We calculated the band gap on the k-point mesh and net spin moment per atom of 13 crystals that contain nickel with r2SCAN, using VASP, and collected the results in the table. The crystal structures were relaxed beforehand with another method, PBE+U. Gaps under 0.1 eV are given as zero.

```
crystal	structure	gap on the k-point mesh (eV)	net moment per atom (μB)
BaMn4Ni3O12	R-3	0.0	0.900
Mn5NiO8	P1	0.4	0.643
Li2Cr3NiO8	R-3m	0.0	0.571
Sr4Ni9O17	C2	0.0	0.467
FeNiF5	C2/c	1.6	0.429
NiSn2F6	Cmce	1.2	0.222
AlTlNiF6	P-31c	2.9	0.222
Zn4Co3NiO8	Cm	0.1	0.062
Ba2NiMoO6	Fm-3m	2.4	0.000
La3MnNiO8	Cmcm	0.8	0.000
NiCu2F6	P4_2/mnm	0.0	0.000
FeNi2As2O9	P1	0.7	0.000
MgVNiO4	Cmcm	0.0	0.000
```

Mean net spin moment per atom: 0.514 μB for the 3 crystals that contain manganese, 0.197 μB for all others. Knowing the net spin moment per atom of a crystal here tells you little about its band gap on the k-point mesh.